### Volume per atom and net spin moment per atom in crystals of space group P2_1/c

The table below lists the volume per atom and net spin moment per atom of 15 crystals of space group P2_1/c, all of which I calculated with PBE+U in VASP 6.6.1.

| crystal | volume per atom (Å³) | net moment per atom (μB) |
|---|---|---|
| MnPb2B2O6 | 13.92 | 0.000 |
| NaLiCoO2 | 11.58 | 0.000 |
| Cs4Rb2Cr2O7 | 23.43 | 0.000 |
| FeNi2P2O8 | 11.44 | 0.000 |
| Fe2SO4 | 13.96 | 0.000 |
| K2Fe2Ag4O5 | 18.26 | 0.000 |
| NbFeCo2O6 | 10.73 | 0.100 |
| VAg2O3 | 14.34 | 0.167 |
| NaNi2P2O8 | 11.56 | 0.231 |
| La2CoIrO6 | 12.82 | 0.396 |
| Ca2CrWO6 | 11.92 | 0.400 |
| CsLiCoF4 | 19.21 | 0.429 |
| MnTeO3F | 13.96 | 0.667 |
| Sr2EuWO6 | 15.29 | 0.700 |
| EuB2S4 | 19.08 | 1.000 |

I compared the 4 crystals that contain iron with the remainder. Their mean net spin moment per atom is 0.025 μB, that of the others 0.363 μB. Between net spin moment per atom and volume per atom there is no evident link in these data.